### Computed density and volume per atom for crystals that contain tantalum

We calculated the density and volume per atom of 7 crystals that contain tantalum with PBE, using the unnamed plane-wave code, and collect the results here. Only the mean atomic mass is not a calculated result. It is obtained from the chemical formula.

| crystal | density (g/cm³) | mean atomic mass (u) | volume per atom (Å³) |
|---|---|---|---|
| Ca2TaTlO6 (P4/mmm) | 6.448 | 56 | 14.5 |
| ZrTiTa2Si3Ge (Pm) | 8.205 | 82 | 16.6 |
| TaNb3Sb4 (Fdd2) | 9.161 | 118 | 21.5 |
| TaW3Si7Ge (Cm) | 9.803 | 83 | 14.1 |
| TaO2 (I4_1/a) | 9.922 | 71 | 11.9 |
| Ta3Ge (Pm-3n) | 14.742 | 154 | 17.3 |
| TaW2 (CdI2 type) | 18.188 | 183 | 16.7 |

The volume per atom is largest for TaNb3Sb4, with 21.5 Å³, and smallest for TaO2, with 11.9 Å³. As a rule, the volume per atom is larger where the mean atomic mass is higher, with some exceptions. The trend does not hold for TaW2 and TaNb3Sb4. With 183 u against 118 u, TaW2 has the higher mean atomic mass, and still its volume per atom, at 16.7 Å³, is smaller than that of TaNb3Sb4, at 21.5 Å³. Whether all of these crystals can actually be made is not something these calculations tell us. Some exist only on paper.